## Computed density of states near the Fermi level and net spin moment per atom for crystals of space group P-3m1 that contain oxygen

The density of states near the Fermi level and net spin moment per atom shown here for 7 crystals of space group P-3m1 that contain oxygen come from PBE calculations run in CP2K 2026.2. All geometries were relaxed with PBEsol first, and the values here were calculated on those. No calculation is needed for the mean atomic mass, since the formula fixes it.

\begin{tabular}{lrrr}
\hline
crystal & mean atomic mass (u) & DOS within 0.2 eV of the Fermi level (states/eV per atom) & net moment per atom (μB) \\
\hline
Hf2VO6 & 55.99 & 0.30 & 0.11 \\
ScMn2InO6 & 36.56 & 0.15 & 0.78 \\
CdCu2SnO4 & 52.78 & 0.59 & 0.00 \\
ZnCu2SnO4 & 46.90 & 0.62 & 0.00 \\
LaYV2O6 & 42.57 & 0.41 & 0.39 \\
LuScMn2O6 & 42.58 & 0.12 & 0.79 \\
ZnCu2SiO4 & 35.57 & 0.36 & 0.00 \\
\hline
\end{tabular}

The density of states near the Fermi level and the net spin moment per atom mostly move in opposite directions, so a higher density of states near the Fermi level usually means a smaller net spin moment per atom. Compare LaYV2O6 with Hf2VO6. Although the density of states near the Fermi level of LaYV2O6 is higher (0.41 states/eV per atom against 0.30 states/eV per atom), its net spin moment per atom is larger, at 0.39 μB against 0.11 μB.